The table lists the mean nearest-neighbour distance and surface energy of 11 films with (001) faces that contain molybdenum, calculated with PET-OMat-S in UPET.

```
crystal       crystal structure    film  mean nearest-neighbour distance (Å)  surface energy (J/m²)
Nb2Mo3(001)                C2/m  13.7 Å                               2.6747                   2.70
MoSi2(001)               I4/mmm  15.6 Å                               2.5696                   2.12
W3Mo2(001)                 C2/m   5.0 Å                               2.6060                   3.18
FeMoGe2(001)               P2_1   9.8 Å                               2.3948                   1.81
ReMo2(001)                 Fmmm   6.6 Å                               2.6558                   2.87
Fe2MoB4(001)               Immm   6.3 Å                               1.9420                   2.40
Mo(001)                     bcc  11.0 Å                               2.6665                   3.18
WMo(001)                   Imma   9.0 Å                               2.6638                   2.99
MoAs(001)                  Pnma  12.8 Å                               2.5437                   1.72
TiMoSi4(001)               P2/c   8.9 Å                               2.4867                   1.86
W2MoSi6(001)               Immm  19.4 Å                               2.5890                   2.56
```

A mean surface energy of 2.91 J/m² is found for the 3 crystals that contain tungsten, and one of 2.33 J/m² for the rest. In general, the surface energy is higher where the mean nearest-neighbour distance is larger. Nb2Mo3(001) and W3Mo2(001) do not follow this trend. Nb2Mo3(001) has the larger mean nearest-neighbour distance (2.6747 Å against 2.6060 Å), but its surface energy is lower (2.70 J/m² against 3.18 J/m²).